Crystals that contain aluminium: mean nearest-neighbour distance, density and formation energy

For 9 crystals that contain aluminium, the table gives the mean nearest-neighbour distance, density and formation energy as calculated with MACE-MPA-0 in MACE.

```
crystal	structure	mean nearest-neighbour distance (Å)	density (g/cm³)	formation energy (eV/atom)
AlIn3Sb4	R3m	2.7900	5.17	-0.1181
AlIn2As3	Imm2	2.5448	4.87	-0.3138
AlGa2InP4	P-42m	2.4204	3.77	-0.4139
AlGa3In4O12	R3	2.0190	6.48	-1.9516
Y2ScAl3N6	P3m1	2.0127	3.88	-1.2971
InAlN2	P3m1	1.9610	5.36	-0.6037
Al5InN6	P3m1	1.9142	4.04	-1.1497
Al5GaN6	P3m1	1.9085	3.68	-1.2971
Hf2TaAlO8	I-4	1.9083	8.93	-3.3653
```

At -0.1181 eV/atom, the formation energy of AlIn3Sb4 is the highest in the table. At -3.3653 eV/atom, that of Hf2TaAlO8 is the lowest. In most cases, a crystal with a higher formation energy also has a larger mean nearest-neighbour distance. Compare Al5InN6 and AlGa3In4O12: the formation energy of Al5InN6 is higher (-1.1497 eV/atom against -1.9516 eV/atom), but its mean nearest-neighbour distance is smaller (1.9142 Å against 2.0190 Å). Of the crystals, 6 contain indium. Their mean formation energy is -0.7585 eV/atom, against -1.9865 eV/atom for the others.